### Computed Drude plasma energy, product of resistivity and mean free path and mean nearest-neighbour distance for elemental crystals

The table lists the Drude plasma energy, product of resistivity and mean free path and mean nearest-neighbour distance of 6 elemental crystals. All values were calculated with revTPSS in VASP.

| crystal | Drude plasma energy (eV) | resistivity × mean free path (×10⁻¹⁶ Ω m²) | mean nearest-neighbour distance (Å) |
|---|---|---|---|
| Ba (fcc) | 2.57 | 23.8 | 4.4490 |
| W (bcc) | 7.57 | 8.5 | 2.7208 |
| Mo (bcc) | 8.69 | 6.0 | 2.7240 |
| Nb (bcc) | 9.28 | 3.9 | 2.8581 |
| Ir (fcc) | 10.66 | 3.7 | 2.7100 |
| Pt (fcc) | 8.87 | 3.5 | 2.7695 |

The Drude plasma energy is highest for Ir (10.66 eV) and lowest for Ba (2.57 eV). As a rule, a larger product of resistivity and mean free path comes with a lower Drude plasma energy here, with some exceptions. The tendency does not hold for Nb and Pt. With 3.9 ×10⁻¹⁶ Ω m², Nb has a larger product of resistivity and mean free path than Pt (3.5 ×10⁻¹⁶ Ω m²), while its Drude plasma energy, 9.28 eV, is higher than that of Pt (8.87 eV).